### Mean nearest-neighbour distance and density of crystals of space group P4/mmm

This table gives calculated values of the mean nearest-neighbour distance and density for 8 crystals of space group P4/mmm. The calculations used r2SCAN as implemented in VASP 6.6.1. Unlike the other columns, the mean atomic mass is not calculated but taken from the formula of each crystal.

\begin{tabular}{lrrr}
\hline
crystal & mean nearest-neighbour distance (Å) & mean atomic mass (u) & density (g/cm³) \\
\hline
Pt6PbSb & 2.849 & 187.4 & 18.41 \\
BaSr & 4.434 & 112.5 & 3.01 \\
LaYSe2 & 2.971 & 96.4 & 6.10 \\
Ba6SiGeO2 & 2.905 & 95.7 & 5.14 \\
NiTc & 2.537 & 77.8 & 10.59 \\
ZrGa5Co & 2.549 & 71.3 & 7.46 \\
Ca2TaSbO6 & 2.189 & 47.9 & 5.72 \\
CrReO6 & 1.842 & 41.8 & 5.52 \\
\hline
\end{tabular}

The mean nearest-neighbour distance generally follows the mean atomic mass. A higher mean atomic mass usually comes with a larger mean nearest-neighbour distance, though not in every case. One counterexample is Pt6PbSb, whose mean atomic mass of 187.4 u is higher than that of LaYSe2 (96.4 u), although its mean nearest-neighbour distance, 2.849 Å, is smaller than the 2.971 Å of LaYSe2.